The minimum direct gaps reported here for 8 crystals that contain barium are calculated values. They were obtained with SIESTA, using vdW-DF-cx. Structural relaxation was carried out with PBEsol before the calculations reported here. The mean atomic mass is not a calculated quantity. It follows directly from the chemical formula.

<table>
<tr><th>crystal</th><th>mean atomic mass (u)</th><th>minimum direct gap (eV)</th></tr>
<tr><td>BaSrTi2O6 (Cm)</td><td>41.7</td><td>2.375</td></tr>
<tr><td>Ba2SrTi3O9 (Pm)</td><td>43.3</td><td>2.427</td></tr>
<tr><td>BaCaZr2O6 (P4/mmm)</td><td>45.6</td><td>3.479</td></tr>
<tr><td>BaSrZr2O6 (P4/mmm)</td><td>50.3</td><td>3.460</td></tr>
<tr><td>BaSrZr2O6 (I-42m)</td><td>50.3</td><td>3.517</td></tr>
<tr><td>Ba2ZrTiO6 (P4mm)</td><td>51.0</td><td>2.443</td></tr>
<tr><td>Ba2SiO4 (Pnma)</td><td>52.4</td><td>4.954</td></tr>
<tr><td>Ba2GeO4 (Pnma)</td><td>58.8</td><td>4.355</td></tr>
</table>

- Where the mean atomic mass is higher, the minimum direct gap is mostly larger too.
- This trend is not followed by Ba2ZrTiO6 and BaCaZr2O6. For Ba2ZrTiO6, the mean atomic mass is 51.0 u and the minimum direct gap is 2.443 eV, while for BaCaZr2O6 they are 45.6 u and 3.479 eV. Thus the mean atomic mass of Ba2ZrTiO6 is higher, but its minimum direct gap is smaller.
- The minimum direct gap ranges from 2.375 eV for BaSrTi2O6 to 4.954 eV for Ba2SiO4.